Point defects in crystals that contain tin: distance to the site's neighbours and change in volume per atom

The table below lists the distance to the site's neighbours and change in volume per atom of 15 point defects in crystals that contain tin. All values were calculated with PET-MAD-S 1.6 in UPET.

| crystal | crystal structure | defect | mean distance to neighbours (Å) | change in volume (%) |
|---|---|---|---|---|
| La6SnPb | P4/mmm | 16.7% Ca | 3.565 | −1.512 |
| SnPb6S7 | R-3m | 14.3% P | 2.882 | −1.433 |
| Si4GeSn3 | P2 | 8.33% As | 2.569 | −1.324 |
| Ge2Sn3 | Cm | 25% Si | 2.966 | −1.233 |
| BaSn5 | P6/mmm | 25% Sr | 3.711 | −1.188 |
| SnPb5Te4S2 | Pm | Sb-doped, cell of 24 atoms | 3.139 | −0.813 |
| Ag3Au3Sn2 | P-6m2 | In-doped, cell of 24 atoms | 2.979 | −0.673 |
| SnPbTeS | R3m | Ga-doped, cell of 28 atoms | 3.194 | −0.253 |
| Cd4SiSnO8 | F-43m | 25% In | 2.237 | −0.053 |
| CdSnO3 | R32 | Nb-doped, cell of 40 atoms | 2.016 | 0.004 |
| IrSnSe | P2_1/c | Sb-doped, cell of 36 atoms | 2.659 | 0.013 |
| ZnCdSn2As4 | I-4 | Al-doped, cell of 40 atoms | 2.494 | 0.394 |
| SiGeSn2O8 | Immm | 12.5% Bi | 2.094 | 1.013 |
| TiSnPb2O6 | P4mm | Y-doped, cell of 40 atoms | 2.221 | 2.992 |
| Si5SnC6 | R3 | 20% In | 2.175 | 8.907 |

The distance to the site's neighbours and the change in volume per atom tended to move in opposite directions: where the distance to the site's neighbours was larger, the change in volume per atom was usually smaller. This did not hold for Ga-doped SnPbTeS and Si4GeSn3 with 8.33% As. The distance to the site's neighbours of Ga-doped SnPbTeS, 3.194 Å, exceeded that of Si4GeSn3 with 8.33% As, 2.569 Å, but the change in volume per atom of Ga-doped SnPbTeS was larger, at −0.253 % against −1.324 %. A further exception was BaSn5 with 25% Sr, which had a larger distance to the site's neighbours than SnPb6S7 with 14.3% P (3.711 Å against 2.882 Å), yet its change in volume per atom of −1.188 % was larger than that of SnPb6S7 with 14.3% P, at −1.433 %. For the rest of the table the mean change in volume per atom was −0.337 %, whereas for the 4 crystals that contain silicon it was 2.136 %. The largest change in volume per atom in the table was found for Si5SnC6 with 20% In (8.907 %), the smallest for La6SnPb with 16.7% Ca (−1.512 %).